### Crystals that contain fluorine compared by band gap and maximum atomic spin moment

For 17 crystals that contain fluorine, the band gap and maximum atomic spin moment were calculated in the unnamed code at the HSE06 level and are listed below. Before these calculations, all structures were relaxed using PBE. Mean atomic masses were derived from the formulas, not obtained from the calculations.

| crystal | structure | band gap (eV) | max. spin moment of an atom (μB) | mean atomic mass (u) |
|---|---|---|---|---|
| ZnCdCu2F8 | I422 | 5.03 | 0.820 | 38.1 |
| Cs2HgMoF6 | Fm-3m | 0.00 | 1.136 | 67.6 |
| Cs2ZnMoF6 | Fm-3m | 0.00 | 1.148 | 54.1 |
| Cs2CdMoF6 | Fm-3m | 0.00 | 1.181 | 58.8 |
| Rb2ReF6 | P-3m1 | 4.11 | 1.544 | 52.3 |
| Cs2TlMoF6 | Fm-3m | 3.70 | 1.757 | 68.0 |
| ZrNiF6 | Fm-3m | 6.32 | 1.788 | 33.0 |
| K4MnPtF12 | R-3m | 4.17 | 2.571 | 35.2 |
| ZrCoF6 | Fm-3m | 0.00 | 2.697 | 33.0 |
| Cr2F5 | C2/c | 2.42 | 3.079 | 28.4 |
| CoF3 | R-3c | 0.00 | 3.222 | 29.0 |
| K2MgFeF6 | C2/m | 3.88 | 3.494 | 27.2 |
| MnAl2FeF10 | C2/m | 4.59 | 4.190 | 25.3 |
| SrMnF4 | I4/mcm | 4.80 | 4.212 | 36.4 |
| CaMnF4 | I4/mcm | 5.12 | 4.250 | 28.5 |
| K2MgMnF6 | C2/m | 5.34 | 4.288 | 27.1 |
| ZrMnF6 | Fm-3m | 5.67 | 4.312 | 32.5 |

Of all entries, ZrMnF6 has the largest maximum atomic spin moment at 4.312 μB, while ZnCdCu2F8 has the smallest at 0.820 μB. Where mean atomic mass is higher, maximum atomic spin moment is usually smaller. Compare Cs2TlMoF6 with ZnCdCu2F8. The mean atomic mass of Cs2TlMoF6 is higher (68.0 u against 38.1 u), yet its maximum atomic spin moment (1.757 μB) is larger than that of ZnCdCu2F8 (0.820 μB). For the 6 entries that contain manganese, the mean maximum atomic spin moment comes to 3.971 μB. For the rest it is 1.988 μB.